### Minimum direct gap, volume per atom, effective hole mass and density of crystals that contain tantalum from calculation

For 9 crystals that contain tantalum, the minimum direct gap, volume per atom, effective hole mass and density given below were calculated with revTPSS using VASP.

```
crystal           minimum direct gap (eV)  volume per atom (Å³)  hole mass (mₑ)  density (g/cm³)
TaNbN2 (C2)                           0.6                 10.92            0.17             11.5
LiTaO3 (R-3)                          4.5                 11.27            1.64              7.0
TaAgO3 (R-3c)                         1.9                 12.19            1.73              9.2
Ba2Ta2O7 (Fd-3m)                      1.2                 14.82            1.08              7.6
Na3TaS4 (I-43m)                       2.3                 22.75            0.85              3.5
Ca2Ta2O7 (Fd-3m)                      2.4                 13.10            1.63              6.4
TaCu3S4 (P-43m)                       2.4                 20.59            0.81              5.0
Li2TaSbO6 (R-3)                       3.5                 10.63            2.01              6.4
TaTl3Se4 (I-43m)                      2.2                 30.76            0.75              7.5
```

The density ranges from 3.5 g/cm³ for Na3TaS4 to 11.5 g/cm³ for TaNbN2. Comparing any two crystals, the one with the higher density usually has the smaller minimum direct gap. The tendency does not hold for LiTaO3 and Na3TaS4. Although LiTaO3 has the higher density, 7.0 g/cm³ compared with 3.5 g/cm³, its minimum direct gap of 4.5 eV is larger than the 2.3 eV of Na3TaS4.